Selected crystals that contain selenium: calculated minimum direct gaps

This table contains calculated minimum direct gaps for 9 crystals that contain selenium. Method: r2SCAN. Code: GPAW. The geometries were taken from a prior relaxation with PBEsol. The mean atomic mass is fixed by the formula and does not depend on the calculations.

<table>
<tr><th>crystal</th><th>minimum direct gap (eV)</th><th>mean atomic mass (u)</th></tr>
<tr><td>LiGaSe2 (I-42d)</td><td>2.74</td><td>58.7</td></tr>
<tr><td>MgZnSe2 (R3m)</td><td>2.27</td><td>61.9</td></tr>
<tr><td>CaIn2Se4 (I-4)</td><td>2.23</td><td>83.7</td></tr>
<tr><td>Mg3Zn2CdSe6 (P3m1)</td><td>1.88</td><td>65.8</td></tr>
<tr><td>MgCd3Se2S2 (Cm)</td><td>1.55</td><td>72.9</td></tr>
<tr><td>Zn6TeSe3S2 (P3m1)</td><td>0.91</td><td>68.4</td></tr>
<tr><td>Cd8Te3Se5 (P3m1)</td><td>0.59</td><td>104.8</td></tr>
<tr><td>Pb3Se2S (P-3m1)</td><td>0.49</td><td>135.3</td></tr>
<tr><td>Cd5HgTe4Se2 (P3m1)</td><td>0.31</td><td>119.2</td></tr>
</table>

The minimum direct gap ranges from 0.31 eV for Cd5HgTe4Se2 to 2.74 eV for LiGaSe2. Crystals with a larger minimum direct gap tend to have a lower mean atomic mass. A deviation: CaIn2Se4 has minimum direct gap 2.23 eV and mean atomic mass 83.7 u, while Zn6TeSe3S2 has minimum direct gap 0.91 eV and mean atomic mass 68.4 u. Although the minimum direct gap of CaIn2Se4 is larger, its mean atomic mass is higher. Mean minimum direct gap: 0.60 eV for the 3 crystals that contain tellurium, 1.86 eV for the rest.